The following table covers 12 crystals of space group P3m1. The shear modulus, volume per atom and Debye temperature given there were calculated in UPET with PET-MAD-S 1.6.

<table>
<tr><th>crystal</th><th>shear modulus (GPa)</th><th>volume per atom (Å³)</th><th>elastic Debye temperature (K)</th></tr>
<tr><td>ZnSiN2</td><td>104.55</td><td>10.4</td><td>702</td></tr>
<tr><td>Zr3Mo3C2N4</td><td>150.01</td><td>11.5</td><td>646</td></tr>
<tr><td>TaMo2CN2</td><td>161.80</td><td>10.5</td><td>582</td></tr>
<tr><td>Si2GeSnC2</td><td>77.41</td><td>15.4</td><td>529</td></tr>
<tr><td>Zn2BeSeS2</td><td>38.42</td><td>18.9</td><td>379</td></tr>
<tr><td>Zn4TeS3</td><td>30.87</td><td>21.7</td><td>307</td></tr>
<tr><td>GaIn5P6</td><td>32.75</td><td>24.8</td><td>303</td></tr>
<tr><td>Mg2TeS</td><td>16.51</td><td>27.8</td><td>254</td></tr>
<tr><td>GePb3C2</td><td>27.13</td><td>23.0</td><td>207</td></tr>
<tr><td>Zn3Hg3Se2S4</td><td>19.98</td><td>23.8</td><td>207</td></tr>
<tr><td>GeSnPb2</td><td>15.87</td><td>35.3</td><td>151</td></tr>
<tr><td>InAuSb2</td><td>6.69</td><td>31.8</td><td>103</td></tr>
</table>

The shear modulus and the Debye temperature tend to rise together: crystals with a higher shear modulus mostly show a higher Debye temperature. This does not hold for TaMo2CN2 and ZnSiN2. The shear modulus of TaMo2CN2 is higher, at 161.80 GPa against 104.55 GPa, but its Debye temperature is lower, at 582 K against 702 K. The 3 crystals that contain nitrogen have a mean Debye temperature of 643 K, the others one of 271 K.